Using FLEUR with LDA, the maximum atomic spin moments were calculated for 16 crystals that contain titanium. The table below shows what came out. The atomic positions and cell shapes come from an earlier relaxation with r2SCAN. Unlike the other columns, the mean atomic mass needs no calculation of this kind. We can work it out from the formula alone.

| crystal | structure | max. spin moment of an atom (μB) | mean atomic mass (u) |
|---|---|---|---|
| TiAg3 | P6_3/mmc | 0.2 | 92.9 |
| Ti3Ag5 | Amm2 | 0.9 | 85.4 |
| Ti2CoW | P4/mmm | 0.0 | 84.6 |
| TiFeBi2O6 | R-3 | 3.5 | 61.8 |
| HfTi2TaO8 | C2/m | 0.0 | 48.6 |
| La2TiNiO6 | Fm-3m | 1.5 | 48.0 |
| La2TiFeO6 | Fm-3m | 3.4 | 47.8 |
| TiAlFe2 | Heusler | 0.5 | 46.6 |
| La3TiAl2O9 | Cmmm | 0.4 | 44.2 |
| Ti3WO8 | C2/m | 0.0 | 38.0 |
| Ti2CrN3 | P-3m1 | 2.0 | 31.6 |
| TiNbV2O8 | P2/m | 1.1 | 30.9 |
| TiMnO3 | R-3 | 4.3 | 30.2 |
| TiClF3 | cubic perovskite | 0.0 | 28.1 |
| TiV3O8 | P2/m | 0.9 | 27.4 |
| TiVO4 | I-4m2 | 0.7 | 27.1 |

It is instructive to compare HfTi2TaO8 with La2TiFeO6. Their mean atomic mass is almost the same (48.6 u and 47.8 u), yet the maximum atomic spin moment is 0.0 μB for HfTi2TaO8 and 3.4 μB for La2TiFeO6. It is natural to ask whether the mean atomic mass and the maximum atomic spin moment are linked. For the crystals in this table, there is no clear sign that they are. On average, the maximum atomic spin moment is 2.5 μB for the 3 crystals that contain iron and 0.9 μB for all the others.